**Crystals that contain nickel: Fermi velocity, net spin moment per atom and degree of spin polarisation near the Fermi level**

Table lists 18 crystals that contain nickel with Fermi velocity, net spin moment per atom and degree of spin polarisation near the Fermi level, calculated with rSCAN in VASP. Before the runs, all structures had been relaxed with PBE.

| crystal | mean Fermi velocity (×10⁵ m/s) | net moment per atom (μB) | degree of spin polarisation (%) |
|---|---|---|---|
| AlCo2Ni (I4/mmm) | 2.69 | 0.91 | 67.5 |
| Ni2Pd (Immm) | 2.74 | 0.63 | 79.2 |
| MnFeNi2 (C2/m) | 2.91 | 1.93 | 68.1 |
| FeNi (CsCl type) | 2.92 | 1.91 | 77.2 |
| CoNi2Pd (P-6m2) | 3.18 | 0.92 | 70.0 |
| FeNi2Pt (P4mm) | 3.25 | 1.19 | 67.6 |
| FeNi (C2/m) | 3.35 | 1.75 | 66.4 |
| Ni2PdPt (P4mm) | 3.49 | 0.53 | 61.3 |
| CoNiRu2 (P-6m2) | 3.50 | 0.22 | 20.7 |
| InCo2Ni (I4/mmm) | 3.52 | 0.97 | 56.8 |
| ZnFeNiSn (P4mm) | 3.57 | 0.68 | 42.7 |
| FeCoNi2 (Cmmm) | 4.09 | 1.54 | 59.5 |
| Co2NiPt (I4/mmm) | 4.11 | 1.26 | 63.5 |
| TiAlCoNi (P4mm) | 4.17 | 0.33 | 38.0 |
| NiAgPt2 (P4/mmm) | 4.32 | 0.33 | 42.4 |
| Mn2NiAg (P4/mmm) | 5.18 | 2.25 | 27.0 |
| ZnCoNiSn (P4mm) | 5.32 | 0.25 | 8.7 |
| Mn2NiAu (P4/mmm) | 5.69 | 2.26 | 39.6 |

Ni2Pd has the highest degree of spin polarisation near the Fermi level in the table, 79.2 %. ZnCoNiSn has the lowest, 8.7 %. Crystals with a higher Fermi velocity mostly have a lower degree of spin polarisation near the Fermi level. Co2NiPt and CoNiRu2 go against the trend. Fermi velocity: 4.11 ×10⁵ m/s and 3.50 ×10⁵ m/s. Degree of spin polarisation near the Fermi level: 63.5 % and 20.7 %, so the degree of spin polarisation near the Fermi level of Co2NiPt is higher. Crystals that contain palladium: 3, mean degree of spin polarisation near the Fermi level 70.2 %. All others: mean 49.7 %.